Table of mean nearest-neighbour distance, surface energy and work function for films with (010) faces that contain germanium

The table below lists the mean nearest-neighbour distance, surface energy and work function of 10 films with (010) faces that contain germanium, all calculated with r2SCAN in VASP.

| crystal | crystal structure | film | mean nearest-neighbour distance (Å) | surface energy (J/m²) | work function (eV) |
|---|---|---|---|---|---|
| NiGe(010) | Pnma | 3.4 Å | 2.35 | 1.3 | 4.960 |
| NiPtSiGe(010) | P2_1/m | 7.1 Å | 2.31 | 1.6 | 4.819 |
| Cu2GeSe3(010) | Imm2 | 17.5 Å | 2.36 | 0.3 | 4.814 |
| TiGe2(010) | Fddd | 6.4 Å | 2.60 | 1.3 | 4.655 |
| NiRuSiGe(010) | Pmn2_1 | 16.5 Å | 2.36 | 2.4 | 4.534 |
| W2MoSi4Ge2(010) | C2/m | 9.1 Å | 2.54 | 2.2 | 4.388 |
| NiPdSiGe(010) | Pmc2_1 | 17.8 Å | 2.36 | 1.7 | 4.280 |
| WMoSi3Ge(010) | Amm2 | 9.1 Å | 2.53 | 2.2 | 4.268 |
| Ti2SiGe(010) | C2/m | 9.1 Å | 2.61 | 1.6 | 4.143 |
| HfTiSiGe(010) | P2_1/m | 3.7 Å | 2.58 | 1.8 | 4.096 |

On the whole, crystals with a larger work function have a smaller mean nearest-neighbour distance, though the trend is not strict. One exception is TiGe2(010) against NiPdSiGe(010): TiGe2(010) has the larger work function (4.655 eV against 4.280 eV), yet its mean nearest-neighbour distance is larger, at 2.60 Å compared with 2.36 Å.

In this set, HfTiSiGe(010) has the smallest work function, at 4.096 eV, and NiGe(010) the largest work function, at 4.960 eV. The mean work function is 4.361 eV for the 7 crystals that contain silicon and 4.810 eV for all the others.